### A table of elastic constant C12, volume per atom and maximum zone-centre phonon frequency without LO shift for crystals of three elements

Using UPET with PET-OMat-S, the elastic constant C12, volume per atom and maximum zone-centre phonon frequency without LO shift were calculated for 10 crystals of three elements. The table below shows what came out.

```json
[
  {"crystal": "TiNbCo2 (P4/mmm)", "C12 (GPa)": 127.0, "volume per atom (Å³)": 13.605, "max. phonon at Γ, no LO shift (cm⁻¹)": 280.1},
  {"crystal": "Hf3Ti2Ge3 (P6_3/mcm)", "C12 (GPa)": 118.6, "volume per atom (Å³)": 17.759, "max. phonon at Γ, no LO shift (cm⁻¹)": 318.8},
  {"crystal": "InAuTe2 (R3m)", "C12 (GPa)": 42.7, "volume per atom (Å³)": 34.880, "max. phonon at Γ, no LO shift (cm⁻¹)": 165.4},
  {"crystal": "MgCoO2 (P4/mmm)", "C12 (GPa)": 118.9, "volume per atom (Å³)": 10.032, "max. phonon at Γ, no LO shift (cm⁻¹)": 695.4},
  {"crystal": "CoNi3Si2 (P-3m1)", "C12 (GPa)": 223.3, "volume per atom (Å³)": 10.835, "max. phonon at Γ, no LO shift (cm⁻¹)": 396.7},
  {"crystal": "Ta2NbMo3 (P4/mmm)", "C12 (GPa)": 155.3, "volume per atom (Å³)": 16.874, "max. phonon at Γ, no LO shift (cm⁻¹)": 242.9},
  {"crystal": "Sc2ZrN3 (P-3m1)", "C12 (GPa)": 104.6, "volume per atom (Å³)": 11.717, "max. phonon at Γ, no LO shift (cm⁻¹)": 557.3},
  {"crystal": "ThGa2Ru2 (I4/mmm)", "C12 (GPa)": 138.1, "volume per atom (Å³)": 18.587, "max. phonon at Γ, no LO shift (cm⁻¹)": 269.2},
  {"crystal": "Ti3TaC2 (P6_3/mmc)", "C12 (GPa)": 156.7, "volume per atom (Å³)": 13.037, "max. phonon at Γ, no LO shift (cm⁻¹)": 651.2},
  {"crystal": "ZrInIr4 (F-43m)", "C12 (GPa)": 188.2, "volume per atom (Å³)": 17.167, "max. phonon at Γ, no LO shift (cm⁻¹)": 254.5}
]
```

As a rule, crystals with a larger volume per atom have a lower maximum zone-centre phonon frequency without LO shift, though the rule does not hold in every case. We can see an exception when we compare Hf3Ti2Ge3 with Ta2NbMo3. Hf3Ti2Ge3 has the larger volume per atom (17.759 Å³ against 16.874 Å³), and yet its maximum zone-centre phonon frequency without LO shift of 318.8 cm⁻¹ is higher than the 242.9 cm⁻¹ of Ta2NbMo3. Among these crystals, the maximum zone-centre phonon frequency without LO shift is highest for MgCoO2, where it reaches 695.4 cm⁻¹. It is lowest for InAuTe2, at 165.4 cm⁻¹.